# Density and minimum optical phonon frequency for a set of crystals that contain antimony

Below are 8 crystals that contain antimony. Their density and minimum optical phonon frequency come from TPSS calculations run in VASP.

```
crystal,structure,density (g/cm³),min. optical phonon at Γ (cm⁻¹)
BaSb2,P6/mmm,5.8,-63.43
In3SbP2,I-4m2,5.0,41.98
Al2SbAs,R3m,3.9,58.67
AlGaSbP,Pmm2,4.2,59.97
Ga2SbAs,P-4m2,5.3,61.28
GaAlSb2,P-4m2,4.8,67.51
Al4SbAs3,P-43m,3.8,83.20
TaFeSb,half-Heusler,11.5,183.75
```

Of the crystals in the table, TaFeSb has the highest density, 11.5 g/cm³, and Al4SbAs3 the lowest, 3.8 g/cm³. Knowing the minimum optical phonon frequency of a crystal in this set says little about its density. The 4 crystals that contain aluminium have a mean density of 4.2 g/cm³, the others one of 6.9 g/cm³. A few words on reading the phonon table: any frequency listed as negative is really imaginary, and an imaginary mode shows that the structure is not stable in this form.